Band gap, surface energy and mean nearest-neighbour distance of films with (10-10) faces that contain phosphorus

This table holds calculated values of the band gap, surface energy and mean nearest-neighbour distance for 6 films with (10-10) faces that contain phosphorus. The calculations were done in Quantum ESPRESSO at the PBEsol level.

| crystal | crystal structure | film | band gap (eV) | surface energy (J/m²) | mean nearest-neighbour distance (Å) |
|---|---|---|---|---|---|
| CaLiP(10-10) | P-62m | 18.0 Å | 1.016 | 1.1 | 2.6957 |
| Al6SbAs3P2(10-10) | P31m | 12.0 Å | 1.490 | 0.8 | 2.3979 |
| Ga3As2P(10-10) | P6_3mc | 6.8 Å | 1.054 | 0.6 | 2.3672 |
| AlP(10-10) | wurtzite | 16.7 Å | 1.709 | 0.9 | 2.3394 |
| NbMnP2(10-10) | P-3m1 | 8.5 Å | 0.000 | 1.8 | 2.3460 |
| CaAgP(10-10) | P-62m | 12.0 Å | 0.000 | 1.1 | 2.6733 |

NbMnP2(10-10) has the highest surface energy of the table, 1.8 J/m². At the other end is Ga3As2P(10-10), with 0.6 J/m². Crystals with a larger band gap mostly have a lower surface energy, although this is a tendency rather than a strict rule. An exception appears with AlP(10-10) and Ga3As2P(10-10). The surface energy of AlP(10-10) is higher (0.9 J/m², against 0.6 J/m² for Ga3As2P(10-10)), even though AlP(10-10) has the larger band gap (1.709 eV, against 1.054 eV).